## Crystals that contain rubidium: shear modulus, density, elastic constant C44 and transverse speed of sound

Below, 9 crystals that contain rubidium are compared by their shear modulus, density, elastic constant C44 and transverse speed of sound. Every entry is a calculated result, obtained with MACE-MPA-0 in MACE.

```
crystal             structure  shear modulus (GPa)  density (g/cm³)  C44 (GPa)  transverse speed of sound (km/s)
Rb4VS4                  P-43m                    4            2.956        2.3                             1.215
Rb2SnBr6                Fm-3m                    5            3.790        4.8                             1.151
Rb2TeBr6                Fm-3m                    4            3.738        5.4                             1.085
CsRbCl2O6                 R3m                    7            3.042        8.4                             1.464
RbF                 rock salt                   13            3.709        9.6                             1.859
Rb2KTa2NbO9              P3m1                   35            6.519       31.0                             2.315
RbRu2BiO6              P4/mmm                   59            7.694       59.5                             2.758
Rb2TaNbO6               Fm-3m                  113            6.577      101.8                             4.144
RbAsO3       cubic perovskite                   88            5.712      105.4                             3.914
```

- The transverse speed of sound ranges from 1.085 km/s for Rb2TeBr6 to 4.144 km/s for Rb2TaNbO6.
- In general, the shear modulus rises with the transverse speed of sound, though not in every case.
- The tendency does not hold for Rb4VS4 and Rb2SnBr6. Of the two, Rb4VS4 has the higher transverse speed of sound, at 1.215 km/s compared with 1.151 km/s. Its shear modulus, however, is lower: 4 GPa compared with 5 GPa.
- The mean transverse speed of sound is 2.919 km/s for the 5 crystals that contain oxygen. It is 1.328 km/s for all other crystals in the table.